### Point defects in crystals that contain tantalum: calculated density of states near the Fermi level and distance to the site's neighbours

For 7 point defects in crystals that contain tantalum, the density of states near the Fermi level and distance to the site's neighbours were determined by calculation. The method was r2SCAN and the code was the unnamed code.

```
crystal    crystal structure                                             defect  DOS within 0.4 eV of the Fermi level (states/eV per atom)  mean distance to neighbours (Å)
TiTaNb2N4               P3m1  6.25% C, +1.5% biaxial strain in the (0001) plane                                                       0.30                             2.16
TaWN2                   Pmm2                                            4.17% C                                                       0.35                             2.19
TiTaNb2C4               P4mm                          W-doped, cell of 32 atoms                                                       0.33                             2.20
ZrTaC2                  R-3m                                            12.5% W                                                       0.27                             2.22
TaMoC2                 P-6m2                                           11.1% Nb                                                       0.48                             2.27
TaWS4                      –                   V-doped, sheet, cell of 36 atoms                                                       0.37                             2.37
TaWMoS6                    –                  Se-doped, sheet, cell of 45 atoms                                                       0.27                             2.57
```

The data provide no clear evidence of a correlation between the density of states near the Fermi level and the distance to the site's neighbours.